The numbers in this table are calculated, not measured: distance to the site's neighbours and change in volume per atom for 13 zirconium-doped crystals, from r2SCAN runs in VASP.

```
crystal     crystal structure                      defect  mean distance to neighbours (Å)  change in volume (%)
TiSiC2                 P6_3mc  Zr-doped, cell of 32 atoms                           2.1288                  1.65
HfO2                   P2_1/c  Zr-doped, cell of 24 atoms                           2.1559                  0.48
HfTi2N3                 P-3m1  Zr-doped, cell of 24 atoms                           2.2408                  0.32
Sc2InN3                I4/mmm  Zr-doped, cell of 30 atoms                           2.2566                  0.38
HfTiCN                    R3m  Zr-doped, cell of 28 atoms                           2.2752                  0.37
Ta4NbN5                 P-6m2  Zr-doped, cell of 40 atoms                           2.2788                  0.65
HfTa2C3                I4/mmm  Zr-doped, cell of 30 atoms                           2.2876                  0.33
Hf4CN3                  Pm-3m  Zr-doped, cell of 32 atoms                           2.3028                  0.33
Hf2CN                    R-3m  Zr-doped, cell of 28 atoms                           2.3159                  0.37
ZnS                    P6_3mc  Zr-doped, cell of 36 atoms                           2.5233                  2.04
TaAs                   I4_1md  Zr-doped, cell of 36 atoms                           2.6646                  0.76
Sc4Zn2CuIr               R-3m  Zr-doped, cell of 32 atoms                           2.8330                  0.27
TiPd2                  I4/mmm  Zr-doped, cell of 27 atoms                           2.9269                  1.45
```

The distance to the site's neighbours of Zr-doped TiPd2 is largest in the table at 2.9269 Å, while that of Zr-doped TiSiC2 is smallest at 2.1288 Å. Change in volume per atom and distance to the site's neighbours look unrelated in this set, at least as far as we can tell from the table. Among the crystals, 6 contain hafnium. Their mean distance to the site's neighbours is 2.2630 Å, against 2.5160 Å for the remaining ones.